### The lattice parameter a, density and effective electron mass of crystals with the rock-salt structure

For 15 crystals with the rock-salt structure, the lattice parameter a, density and effective electron mass were calculated with SCAN using GPAW 26.7.0, and the results are collected in the following table.

| crystal | a (Å) | density (g/cm³) | electron mass (mₑ) |
|---|---|---|---|
| KBr | 6.5680 | 2.8 | 0.386 |
| PbTe | 6.4831 | 8.2 | 0.135 |
| PbSe | 6.1533 | 8.2 | 0.139 |
| SrS | 6.0372 | 3.6 | 0.421 |
| CsF | 6.0103 | 4.6 | 0.411 |
| PbS | 5.9517 | 7.5 | 0.163 |
| NaBr | 5.9278 | 3.3 | 0.328 |
| CaS | 5.6898 | 2.6 | 0.426 |
| TlF | 5.5377 | 8.7 | 0.283 |
| MgSe | 5.4674 | 4.2 | 0.299 |
| CdS | 5.4412 | 6.0 | 0.227 |
| KF | 5.2793 | 2.6 | 0.542 |
| MgS | 5.1979 | 2.7 | 0.355 |
| LiCl | 5.1114 | 2.1 | 0.473 |
| LiF | 4.0118 | 2.7 | 0.868 |

Of the crystals listed, TlF has the highest density (8.7 g/cm³), while the lowest density belongs to LiCl (2.1 g/cm³). On the whole, the density runs against the effective electron mass, with crystals of larger effective electron mass mostly showing a lower density.

A counterexample is provided by SrS, whose effective electron mass of 0.421 mₑ is larger than the 0.355 mₑ of MgS, while its density of 3.6 g/cm³ is higher than that of MgS, which is 2.7 g/cm³. For the 3 crystals that contain lead, the density averages 8.0 g/cm³. The remaining entries average 3.8 g/cm³. For MgS 2.7 g/cm³, CaS 2.6 g/cm³, SrS 3.6 g/cm³, the steps down the group of the varying element do not shift the density in a single direction.